### Calculated band gaps of crystals that contain phosphorus

Calculations with HSE06@PBE in GPAW provide the band gaps of 11 crystals that contain phosphorus, which are set out in the table below. Structural relaxation had been performed earlier with PBE+D3(BJ), and the resulting crystal structures were used as they were. Unlike the other columns, the mean atomic mass is not calculated but simply follows from the formula of each crystal.

```
crystal    structure  mean atomic mass (u)  band gap (eV)
ZrHfP2Cl2         Pm                  67.1            2.5
Ga4PN3         P-6m2                  44.0            0.9
SnP2S6            R3                  41.4            2.1
ZnCdP2O6          R3                  33.6            2.6
P4S3O3            C2                  26.8            3.0
Al2AsPO8        P222                  24.0            5.4
AlB3P4          Imm2                  22.9            1.1
AlB3P4          Pmm2                  22.9            0.8
GaB3PN3         Pmm2                  21.9            2.4
GaB5P2N4          Cm                  20.1            1.7
Li5PH2        P4/mmm                   8.5            1.3
```

Within this set, Al2AsPO8 has the largest band gap, at 5.4 eV, whereas AlB3P4 (Pmm2) has the smallest band gap, at 0.8 eV. The band gap offers little guidance as to the mean atomic mass here, since the two show no clear connection across the table. The 3 crystals that contain oxygen have a mean band gap of 3.7 eV, while the remaining ones have a mean of 1.6 eV.